Table of maximum atomic spin moment, band gap and mean nearest-neighbour distance for crystals of space group R-3

The table lists the maximum atomic spin moment, band gap and mean nearest-neighbour distance of 12 crystals of space group R-3, as calculated with PBE in VASP.

```
crystal     max. spin moment of an atom (μB)  band gap (eV)  mean nearest-neighbour distance (Å)
Mn5CuSe6                                 4.0          0.000                                2.646
La2CoNiSe6                               0.4          0.000                                2.576
Sr2YRuO6                                 2.0          0.235                                2.113
La2GaFeO6                                4.0          0.448                                2.087
ZrMnO3                                   4.4          2.152                                2.069
HfCoO3                                   2.6          0.267                                2.045
La2MnAlO6                                3.6          0.000                                2.036
La2CrAlO6                                2.7          1.810                                2.032
MgOsO3                                   0.8          0.000                                1.998
LiIrF6                                   1.2          0.000                                1.932
LiMnPO4                                  4.5          1.815                                1.668
MnNiC2O6                                 4.5          1.078                                1.469
```

Where the maximum atomic spin moment is larger, the band gap is usually larger too. Not all crystals follow this pattern. For Mn5CuSe6, the maximum atomic spin moment is 4.0 μB and thus larger than the 2.6 μB of HfCoO3, while the band gap of Mn5CuSe6 (0.000 eV) is smaller than that of HfCoO3 (0.267 eV). The 9 crystals that contain oxygen have a mean band gap of 0.867 eV, against 0.000 eV for the remaining crystals.